# Selected films that contain nitrogen: calculated mean nearest-neighbour distance and density of states near the Fermi level

For each of 13 films that contain nitrogen, the table gives the mean nearest-neighbour distance and density of states near the Fermi level as calculated with PBEsol in Quantum ESPRESSO 7.5.

| crystal | crystal structure | film | mean nearest-neighbour distance (Å) | DOS within 0.2 eV of the Fermi level (states/eV per atom) |
|---|---|---|---|---|
| NbVN2(100) | Imm2 | 4.3 Å | 2.01 | 0.836 |
| VN(11-20) | WC type | 5.4 Å | 1.94 | 0.764 |
| HfTiN(100) | Cmmm | 10.4 Å | 2.11 | 0.662 |
| HfMoN2(11-20) | P-6m2 | 8.9 Å | 2.09 | 0.616 |
| Ti2NbN3(001) | Immm | 4.5 Å | 2.07 | 0.590 |
| Ta3Mo3As2N4(10-10) | – | 7 Å, As at the surface | 2.21 | 0.578 |
| VMoN2(11-20) | P-6m2 | 8.5 Å | 2.00 | 0.577 |
| NbN(11-20) | NiAs type | 7.4 Å | 2.09 | 0.520 |
| HfTiNbN3(010) | Imm2 | 4.4 Å | 2.13 | 0.512 |
| ZrHfN2(11-20) | P-6m2 | 9.4 Å | 2.17 | 0.512 |
| WN(10-10) | NiAs type | 4.9 Å | 2.10 | 0.414 |
| HfN(001) | rock salt | 6.7 Å | 2.19 | 0.326 |
| ZrN(001) | rock salt | 6.8 Å | 2.21 | 0.313 |

A larger mean nearest-neighbour distance mostly goes with a lower density of states near the Fermi level in these crystals. The trend does not hold for Ta3Mo3As2N4(10-10) relative to WN(10-10): mean nearest-neighbour distance 2.21 Å against 2.10 Å, density of states near the Fermi level 0.578 states/eV per atom against 0.414 states/eV per atom. The crystal with the larger mean nearest-neighbour distance thus has the higher density of states near the Fermi level. The tendency also fails for HfTiN(100) relative to VMoN2(11-20). With a larger mean nearest-neighbour distance (2.11 Å against 2.00 Å), HfTiN(100) has a density of states near the Fermi level of 0.662 states/eV per atom, which is higher than the 0.577 states/eV per atom of VMoN2(11-20).